For 15 crystals of three elements, the density, maximum atomic spin moment and volume per atom were calculated with PBE+U. The calculations were run in VASP, and the results are collected in the table.

```
crystal,structure,density (g/cm³),max. spin moment of an atom (μB),volume per atom (Å³)
CrAlO3,R3c,4.4,3.023,9.48
MnGeO3,R-3,5.3,4.629,10.95
ScCrO3,R3c,4.4,2.979,10.98
CrInO3,R3c,6.2,2.996,11.50
MgFeF4,Cmmm,3.6,3.814,11.98
ZrFeO3,R3c,5.4,3.736,12.09
ZrMnO3,R3c,5.1,4.638,12.52
ZrMnO3,R-3,5.1,4.634,12.63
KNiF3,cubic perovskite,3.9,1.819,13.30
EuPd2As2,P4/mmm,8.4,6.725,20.35
ErYCu2,Heusler,7.6,2.979,20.80
CrAgSe2,R3m,6.0,3.398,22.09
MnCdS2,Cm,3.9,4.550,24.62
MgMnTe2,P-4m2,4.1,4.594,34.19
MnCdTe2,Cm,5.0,4.565,35.00
```

No clear relation between density and maximum atomic spin moment is seen in this table.